Outward shift of the neighbours and maximum shift of a host atom of tin vacancies

Here you find calculated outward shift of the neighbours and maximum shift of a host atom for 15 tin vacancies. The method is PET-OMat-S, and the program is UPET 0.3.1.

| crystal | crystal structure | defect | mean outward shift of neighbours (Å) | max. shift of a host atom (Å) |
|---|---|---|---|---|
| Ge11Sn5 | Pmm2 | Sn vacancy (site 2 of 3), cell of 31 atoms | -0.74 | 2.439 |
| Si4Ge5Sn3 | P3m1 | Sn vacancy (next to 3 Ge and 1 Si), cell of 35 atoms | -0.74 | 2.583 |
| Si2Sn3 | Cm | Sn vacancy (site 3 of 6), cell of 29 atoms | -0.64 | 2.168 |
| ZnSnBi2 | R3m | Sn vacancy, cell of 27 atoms | -0.63 | 1.215 |
| Si5GeSn2 | Cm | Sn vacancy (next to 1 Ge, 2 Si and 1 Sn), cell of 31 atoms | -0.52 | 1.204 |
| Si3Ge7Sn2 | P3m1 | Sn vacancy (next to 4 Ge), cell of 35 atoms | -0.47 | 0.584 |
| CdSnF6 | R-3 | Sn vacancy, +1.2% biaxial strain in the (0001) plane, cell of 31 atoms | -0.34 | 1.936 |
| Si5SnC6 | P3m1 | Sn vacancy, cell of 47 atoms | -0.03 | 0.223 |
| Zr2NiPtSn2 | R3m | Sn vacancy (10-fold site), cell of 23 atoms | -0.02 | 0.110 |
| TaSn2Se3S3 | – | Sn vacancy (next to 2 S and 4 Se), sheet, cell of 26 atoms | 0.03 | 0.280 |
| SnO2 | P4_2/mnm | Sn vacancy, cell of 23 atoms | 0.08 | 0.097 |
| Co3Sn2S2 | R-3m | Sn vacancy (8-fold site), cell of 27 atoms | 0.09 | 0.112 |
| SnC | R3m | Sn vacancy (site 2 of 4), cell of 31 atoms | 0.20 | 0.255 |
| MoSnO4 | Cmmm | Sn vacancy, cell of 23 atoms | 0.23 | 0.303 |
| MgSnN2 | R3m | Sn vacancy, cell of 63 atoms | 0.28 | 0.392 |

Group the crystals by whether they contain germanium. The 4 that do have a mean outward shift of the neighbours of -0.62 Å. Those that do not have a mean of -0.07 Å. As a rule, a larger maximum shift of a host atom comes with a smaller outward shift of the neighbours. There may be exceptions. Compare the Sn vacancy in MgSnN2 (maximum shift of a host atom 0.392 Å, outward shift of the neighbours 0.28 Å) with the Sn vacancy in Zr2NiPtSn2 (maximum shift of a host atom 0.110 Å, outward shift of the neighbours -0.02 Å). The Sn vacancy in MgSnN2 has the larger maximum shift of a host atom, yet the larger outward shift of the neighbours.